The following table gives the volume per atom, band gap and lattice parameter b of 10 crystals of space group P-1. Every value in it was calculated with LDA in CP2K. As a rule, the band gaps I get from LDA are smaller than those measured.

```
crystal,volume per atom (Å³),band gap (eV),b (Å)
Na2ZnSnO4,10.9,2.044,7.0670
AsP2H5O10,9.2,4.087,5.5129
Cd3Br4Cl2,26.3,2.559,6.7444
Si5Pb,21.8,0.000,6.5086
CoCuP4,13.9,0.000,4.7649
P3H5O10,8.7,5.749,5.4932
Zn2AsO5,11.8,0.000,5.6642
NiSb2F12,11.9,1.110,5.2451
MnSb2F12,12.7,0.636,5.3863
As3H5O10,9.6,3.700,5.6035
```

If there is a connection between lattice parameter b and band gap in these crystals, the table does not show it clearly.